Using VASP at the PBE level, the minimum direct gap, refractive index and static permittivity were worked out for 6 crystals of space group I4/mmm, as the table shows. Unlike the other columns, the mean atomic mass required no calculation beyond the formula.

```
crystal   mean atomic mass (u)  minimum direct gap (eV)  long-wavelength refractive index  static relative permittivity
Sr2TiO4                     41                      2.1                              2.24                           106
Ba2HfO4                     74                      3.6                              2.09                            31
Zr2N2O                      45                      1.9                              2.42                            16
SrCa2F6                     31                      7.0                              1.50                             8
Na4BrCl3                    35                      4.7                              1.60                             7
NaAgO                       49                      1.4                              2.11                             7
```

No crystal in the table exceeded the minimum direct gap of SrCa2F6, which came to 7.0 eV, and none fell below the 1.4 eV of NaAgO. Where the minimum direct gap was larger, the refractive index was usually lower. One exception was Sr2TiO4 compared with NaAgO. Its minimum direct gap was larger, at 2.1 eV versus 1.4 eV, but its refractive index, at 2.24, was higher than the 2.11 of NaAgO.